# Table of Young's modulus, bulk modulus, volume per atom and maximum zone-centre phonon frequency without LO shift for crystals that contain zirconium

We calculated the Young's modulus, bulk modulus, volume per atom and maximum zone-centre phonon frequency without LO shift of 13 crystals that contain zirconium with SevenNet-0. The calculations were run in SevenNet, and the results are collected in the table below.

| crystal | structure | Young's modulus (GPa) | bulk modulus (GPa) | volume per atom (Å³) | max. phonon at Γ, no LO shift (cm⁻¹) |
|---|---|---|---|---|---|
| ZrHfTi4N6 | C2/m | 300.81 | 264.2 | 10.4 | 554.4 |
| BaSrZrTiO6 | Pmmm | 215.98 | 160.4 | 13.9 | 759.5 |
| NaLaZr2O6 | P4/mmm | 182.59 | 161.9 | 14.4 | 750.7 |
| ZrTa5Si3C3 | Cm | 182.12 | 194.8 | 14.4 | 629.7 |
| ZrMo3N4 | P-6m2 | 150.16 | 295.3 | 10.7 | 590.8 |
| ZrFeO3 | R3c | 120.60 | 136.0 | 12.3 | 643.6 |
| Zr3HfAlInN2 | P3m1 | 117.98 | 138.3 | 17.0 | 419.9 |
| ZrAlW2C4 | C2/m | 102.17 | 306.0 | 11.1 | 670.4 |
| YZrPt2 | Amm2 | 61.12 | 120.0 | 20.9 | 141.8 |
| ZrHf3Se8 | P-4m2 | 49.09 | 96.8 | 23.6 | 188.2 |
| Zr6ZnCu | Pm-3 | 48.12 | 93.1 | 20.7 | 182.9 |
| Y2Zr3Al3 | Amm2 | 38.15 | 67.0 | 22.6 | 277.9 |
| LuZrHf2 | Pmm2 | 29.72 | 86.2 | 24.0 | 115.6 |

The volume per atom and the bulk modulus tend to run in opposite directions here. Where the volume per atom is larger, the bulk modulus is mostly lower. One exception is NaLaZr2O6. Its volume per atom is larger than that of ZrFeO3 (14.4 Å³ against 12.3 Å³), yet its bulk modulus is higher (161.9 GPa against 136.0 GPa). The bulk modulus ranges from 67.0 GPa for Y2Zr3Al3 to 306.0 GPa for ZrAlW2C4.